Calculated density and bulk modulus of crystals that contain lead

Listed below are the calculated density and bulk modulus of 7 crystals that contain lead. All values come from SCAN calculations carried out in VASP 6.6.1.

```
crystal           structure  density (g/cm³)  bulk modulus (GPa)
ZrAl2PbO6            P4/mmm             7.39                 222
PbTiO3     cubic perovskite             8.27                 206
PbZrO3     cubic perovskite             8.02                 174
Pb2SeS               P4/mmm             7.88                  57
PbSe              rock salt             8.17                  54
PbTe              rock salt             8.10                  44
CsPbCl3    cubic perovskite             4.15                  27
```

The highest density in the table belongs to PbTiO3, at 8.27 g/cm³, and the lowest to CsPbCl3, at 4.15 g/cm³. No clear connection between the density and the bulk modulus can be seen among these crystals. Although the density of PbTiO3 (8.27 g/cm³) is close to that of PbSe (8.17 g/cm³), their bulk modulus differs clearly: 206 GPa against 54 GPa.